Point defects in crystals that contain selenium and their computed defect formation energy, outward shift of the neighbours and maximum shift of a host atom

The values of defect formation energy, outward shift of the neighbours and maximum shift of a host atom below were calculated, not measured. They cover 9 point defects in crystals that contain selenium and were obtained with PBE+D3(BJ) in VASP.

| crystal | crystal structure | defect | defect formation energy (eV) | mean outward shift of neighbours (Å) | max. shift of a host atom (Å) |
|---|---|---|---|---|---|
| W4Se7S | P3m1 | S-on-W antisite (site 2 of 4), cell of 36 atoms | 4.68 | 0.07 | 0.145 |
| TaMoSe2S2 | P3m1 | Ta-on-Mo antisite, cell of 24 atoms | -0.52 | 0.03 | 0.034 |
| Mo4Se7S | Cm | Mo vacancy (site 4 of 4), cell of 23 atoms | 5.03 | -0.01 | 0.504 |
| WSeS | P3m1 | W vacancy (site 1 of 4), cell of 35 atoms | 5.33 | -0.01 | 0.162 |
| Ga4Se3S | P3m1 | Ga-on-Se antisite (site 1 of 3), cell of 32 atoms | 2.94 | 0.03 | 0.114 |
| NbVSe4 | P-6m2 | V vacancy, cell of 23 atoms | 3.79 | -0.01 | 0.075 |
| ZrSnSe4 | P-3m1 | Sn vacancy, cell of 23 atoms | 3.06 | -0.26 | 1.498 |
| Ga3InSe4 | P3m1 | In vacancy, cell of 31 atoms | 2.93 | -0.08 | 0.751 |
| Sb2Te2Se | Cm | Se vacancy (site 2 of 3), cell of 29 atoms | 1.58 | -0.12 | 0.258 |

The maximum shift of a host atom ranges from 0.034 Å for the Ta-on-Mo antisite in TaMoSe2S2 to 1.498 Å for the Sn vacancy in ZrSnSe4. Where the maximum shift of a host atom is larger, the outward shift of the neighbours is usually smaller. One exception involves the S-on-W antisite in W4Se7S and the V vacancy in NbVSe4. Of the two, the S-on-W antisite in W4Se7S has the larger maximum shift of a host atom, 0.145 Å to 0.075 Å. Its outward shift of the neighbours, at 0.07 Å, is larger than the -0.01 Å of the V vacancy in NbVSe4.